# Density of states near the Fermi level, phonon-limited resistivity at 300 K and electron–phonon coupling constant computed for crystals of space group P6_3/mmc

Listed below are the density of states near the Fermi level, phonon-limited resistivity at 300 K and electron–phonon coupling constant of 17 crystals of space group P6_3/mmc, as calculated using PBEsol and the unnamed code. Unlike the other columns, the mean atomic mass is determined by the formula alone and is not a result of the calculations.

| crystal | DOS within 0.2 eV of the Fermi level (states/eV per atom) | resistivity from phonons at 300 K (μΩ cm) | mean atomic mass (u) | electron–phonon coupling λ |
|---|---|---|---|---|
| Hf2RuC | 0.62 | 35.4 | 118 | 0.77 |
| GaMo2C | 0.56 | 26.1 | 68 | 0.72 |
| Ru3W | 1.03 | 23.3 | 122 | 0.71 |
| OsB2 | 0.33 | 42.0 | 71 | 0.62 |
| Ti2AlB | 0.70 | 32.6 | 33 | 0.49 |
| V2InN | 0.77 | 33.2 | 58 | 0.49 |
| Hf2SnC | 0.37 | 15.1 | 122 | 0.40 |
| Zr2GaC | 0.37 | 24.9 | 66 | 0.33 |
| V2GaC | 0.56 | 18.2 | 46 | 0.27 |
| Hf2GaC | 0.29 | 17.4 | 110 | 0.25 |
| Ni3Sb | 0.78 | 16.8 | 74 | 0.24 |
| NbIr3 | 0.35 | 8.3 | 167 | 0.21 |
| Au | 0.30 | 2.7 | 197 | 0.19 |
| MgAg3 | 0.26 | 3.2 | 87 | 0.18 |
| Ti2GaC | 0.33 | 13.5 | 44 | 0.17 |
| TiP | 0.35 | 23.4 | 39 | 0.16 |
| Ti2InC | 0.31 | 11.7 | 56 | 0.13 |

For most of the crystals, a larger electron–phonon coupling constant goes together with a higher phonon-limited resistivity at 300 K. An exception is Hf2SnC: its electron–phonon coupling constant (0.40) is larger than that of TiP (0.16), yet its phonon-limited resistivity at 300 K (15.1 μΩ cm) is lower than that of TiP (23.4 μΩ cm). The trend is also broken by Au relative to Ti2InC: despite a larger electron–phonon coupling constant (0.19 versus 0.13), Au shows a phonon-limited resistivity at 300 K of 2.7 μΩ cm, which is lower than the 11.7 μΩ cm of Ti2InC. The electron–phonon coupling constant is largest for Hf2RuC (0.77) and smallest for Ti2InC (0.13). The series Ti2GaC 0.17, Zr2GaC 0.33, Hf2GaC 0.25 shows no monotonic trend in the electron–phonon coupling constant down the group.